Below are the maximum atomic spin moments for 10 crystals of space group F-43m, calculated with PBEsol as implemented in FLEUR. Unlike the other columns, the mean atomic mass is simply worked out from the formula.

| crystal | mean atomic mass (u) | max. spin moment of an atom (μB) |
|---|---|---|
| MnFeCoSn | 72 | 2.78 |
| VMnCr4O8 | 32 | 4.04 |
| DyLuFe4 | 93 | 5.10 |
| EuZnCdPd | 109 | 6.64 |
| EuInCdPd | 121 | 6.65 |
| TbYNi4 | 80 | 5.90 |
| NbMnTlCo | 103 | 2.19 |
| AlCoCuRh | 63 | 0.92 |
| SmScIr4 | 161 | 5.39 |
| EuCdCuPd | 109 | 6.60 |

There is a general tendency for the maximum atomic spin moment to be larger where the mean atomic mass is higher, with some exceptions. The trend breaks for SmScIr4 relative to EuZnCdPd, where a higher mean atomic mass (161 u rather than 109 u) comes with a maximum atomic spin moment that is smaller, namely 5.39 μB rather than 6.64 μB. NbMnTlCo and VMnCr4O8 also go against the trend: NbMnTlCo has the higher mean atomic mass (103 u against 32 u), yet its maximum atomic spin moment is smaller, at 2.19 μB compared with 4.04 μB for VMnCr4O8. For the 3 crystals that contain cobalt, the mean maximum atomic spin moment is 1.96 μB. The rest of the table averages 5.76 μB.